## Table of densities of states near the Fermi level for crystals of space group P4/mmm

For 14 crystals of space group P4/mmm, we calculated the densities of states near the Fermi level with optB88-vdW, using CP2K. The results are collected in the table. The crystal structures were relaxed beforehand with r2SCAN, a different method from the one used for these calculations. Unlike the other columns, the mean atomic mass comes straight from the formula and not from the calculations.

```
crystal   mean atomic mass (u)  DOS within 0.2 eV of the Fermi level (states/eV per atom)
SrCuO2                      46                                                      0.174
InCuPt2                    142                                                      0.264
In2Ir                      141                                                      0.286
HfTiCN                      63                                                      0.296
TiNbC2                      41                                                      0.332
In2Ag                      113                                                      0.358
In2Pd                      112                                                      0.373
Nb2CN                       53                                                      0.445
KCu4S3                      49                                                      0.487
La2GaIn                    116                                                      0.607
CuAgPt2                    140                                                      0.799
Ta2AlRu3                   115                                                      0.813
AlRu3W2                    116                                                      0.836
NbRh                        98                                                      0.839
```

The highest density of states near the Fermi level in the table belongs to NbRh and the lowest density of states near the Fermi level to SrCuO2. The density of states near the Fermi level and the mean atomic mass vary here without any evident relation to each other.